Table of Young's modulus and Debye temperature for crystals that contain aluminium

This table holds calculated Young's modulus and Debye temperature for 21 crystals that contain aluminium. I ran the calculations in MACE at the MACE-MPA-0 level.

| crystal | structure | Young's modulus (GPa) | elastic Debye temperature (K) |
|---|---|---|---|
| La3Al | Cu3Au type | 59 | 210 |
| AlGaInSb3 | Cm | 59 | 221 |
| Al4GaSb5 | Cm | 66 | 258 |
| Pr2TiAlO6 | R-3 | 82 | 315 |
| Al2Ni2Cu3Pt3 | Pm | 163 | 321 |
| Y3Al3Ni2Pd | P-6 | 96 | 321 |
| Zr3Al3Cu2Rh | P-62m | 138 | 374 |
| MnAl2Ni3 | I4/mmm | 143 | 417 |
| Al8CoNi3 | C2/m | 127 | 462 |
| TiNbAl2 | Cmmm | 162 | 462 |
| AlNi | P4/mmm | 185 | 501 |
| MnAlIn2O6 | P-6m2 | 179 | 502 |
| Mg3Zn3Al3GaO12 | Cm | 137 | 523 |
| Al3Rh2Ru | P-3m1 | 321 | 558 |
| Y2ScAlO6 | R-3 | 192 | 571 |
| MgZnAl2Ga2O8 | Imm2 | 216 | 640 |
| ScAl2InO6 | R32 | 237 | 657 |
| Al4PN3 | P-43m | 184 | 697 |
| ScAlSi2O7 | C2 | 193 | 705 |
| YSc2AlN4 | P2/m | 311 | 757 |
| AlGaB4N6 | Pm | 380 | 1019 |

The Debye temperature of AlGaB4N6, 1019 K, is the highest in the table, and that of La3Al, 210 K, is the lowest. As a rule, the Debye temperature and the Young's modulus rise together in this table, though not in every case. The tendency does not hold for Al8CoNi3 and Al2Ni2Cu3Pt3. The Debye temperature of Al8CoNi3 is higher (462 K against 321 K), but its Young's modulus (127 GPa) is lower than that of Al2Ni2Cu3Pt3 (163 GPa). A mean Debye temperature of 824 K is found for the 3 crystals that contain nitrogen, against 445 K for the remaining ones.